Computed defect formation energy, outward shift of the neighbours and maximum shift of a host atom for a set of point defects in crystals that contain aluminium

Calculated values (SevenNet-l3i5, SevenNet) of the defect formation energy, outward shift of the neighbours and maximum shift of a host atom for 12 point defects in crystals that contain aluminium follow.

```
crystal        crystal structure                                                                                      defect  defect formation energy (eV)  mean outward shift of neighbours (Å)  max. shift of a host atom (Å)
AlGa2BN4                      Pm                                                                 B vacancy, cell of 31 atoms                           6.2                                  0.38                           0.51
AlBAs2                I2_12_12_1                                                  As vacancy (site 3 of 3), cell of 31 atoms                           2.6                                  0.15                           0.56
Al3Ga2Sb2As3                  Cm                                 Al-on-Ga antisite (next to 3 As and 1 Sb), cell of 30 atoms                          -0.2                                  0.00                           0.01
VAlFe2                   Heusler                                                          V-on-Al antisite, cell of 32 atoms                           1.1                                 -0.02                           0.04
Al5Co4Ni                    P4/m                                                  Al vacancy (8-fold site), cell of 29 atoms                           3.1                                 -0.03                           0.04
TiTaAl4                     Amm2                                                  Al vacancy (site 2 of 4), cell of 35 atoms                           1.9                                 -0.03                           0.11
TiAl2                       Cmmm                                                  Al vacancy (site 3 of 3), cell of 35 atoms                           1.3                                 -0.03                           0.08
TiAlGa                    I4_1md                                  Ti vacancy (next to 6 Al, 4 Ga and 2 Ti), cell of 23 atoms                           1.8                                 -0.03                           0.09
Al5InSb3As3                 P3m1                                           Al-on-Sb antisite (site 1 of 3), cell of 36 atoms                           1.6                                 -0.05                           0.08
Ti2Al2NiCu2Ir              P-4m2                                           Ni-on-Cu antisite (site 2 of 2), cell of 32 atoms                          -0.6                                 -0.05                           0.08
Al4C3                       R-3m  C-on-Al antisite (4-fold site), −1.5% biaxial strain in the (0001) plane, cell of 28 atoms                           4.2                                 -0.06                           0.53
Al2Ga2SbAs2P                Fmm2                                                                Ga vacancy, cell of 31 atoms                           2.0                                 -0.24                           0.43
```

Crystals with a higher defect formation energy mostly have a larger maximum shift of a host atom as well. The tendency fails for the Al vacancy in Al5Co4Ni and the Ti vacancy in TiAlGa. Although the Al vacancy in Al5Co4Ni has the higher defect formation energy (3.1 eV against 1.8 eV), its maximum shift of a host atom is smaller (0.04 Å against 0.09 Å). Defect formation energy ranges from -0.6 eV for the Ni-on-Cu antisite in Ti2Al2NiCu2Ir to 6.2 eV for the B vacancy in AlGa2BN4. The energies are for neutral defects, with the pure elements as the source and sink of atoms.